Values of minimum direct gaps for 7 crystals that contain lead are given below. They were computed with GPAW using r2SCAN. Structure relaxation was carried out with PBEsol prior to the calculations reported here. The mean atomic mass listed for each crystal follows directly from its formula.

```
crystal,mean atomic mass (u),minimum direct gap (eV)
Pb2SeS (Pmmn),131.36,0.5
Si4PbC5 (P3m1),37.96,1.3
Pb6SeS5 (P-6m2),123.54,1.5
Ca2TiPbO6 (I4/m),43.12,2.1
Ti2SnPb3O9 (Cmmm),65.34,2.7
CdPbSe2O6 (Pm),57.35,3.4
PbCl2 (fluorite),92.70,4.6
```

The largest value of minimum direct gap belongs to PbCl2 (4.6 eV), the smallest to Pb2SeS (0.5 eV). Across the listed crystals, mean atomic mass and minimum direct gap vary without a clear connection.